# Crystals that contain carbon: density of states near the Fermi level, volume per atom and density

Calculated values (BLYP, SIESTA) of the density of states near the Fermi level, volume per atom and density are listed for 11 crystals that contain carbon. The column of mean atomic mass is derived from the formula alone. Volumes calculated with BLYP tend to be slightly larger than measured ones. The densities are correspondingly slightly too low.

```
crystal            DOS within 0.2 eV of the Fermi level (states/eV per atom)  volume per atom (Å³)  mean atomic mass (u)  density (g/cm³)
ScReC2 (P6_3/mmc)                                                      0.059                 11.23                    64            9.436
HfC (rock salt)                                                        0.136                 12.97                    95           12.197
MoC (WC type)                                                          0.235                 10.88                    54            8.241
NbMo3C2N2 (Pm)                                                         0.285                 11.01                    54            8.157
TaC (rock salt)                                                        0.335                 11.60                    96           13.815
Ta6CN2 (P-31m)                                                         0.342                 14.07                   125           14.759
Nb6CN2 (P-31m)                                                         0.395                 14.29                    66            7.713
TaWC2 (P-6m2)                                                          0.451                 11.45                    97           14.099
ZrRuC (P-62m)                                                          0.511                 13.38                    68            8.451
TaC (WC type)                                                          0.853                 12.02                    96           13.324
Cr2AlC (P6_3/mmc)                                                      0.892                 11.60                    36            5.119
```

Crystals with a higher mean atomic mass mostly have a higher density as well. Counterexample: Nb6CN2 and MoC. Mean atomic mass: 66 u and 54 u. Density: 7.713 g/cm³ and 8.241 g/cm³. So Nb6CN2 has the higher mean atomic mass and yet the lower density. Volume per atom: 14.29 Å³ for Nb6CN2, 10.88 Å³ for MoC. Since density equals mean atomic mass over volume per atom, the larger volume of Nb6CN2 makes it less dense than MoC despite its heavier atoms. Density: maximum 14.759 g/cm³ (Ta6CN2), minimum 5.119 g/cm³ (Cr2AlC).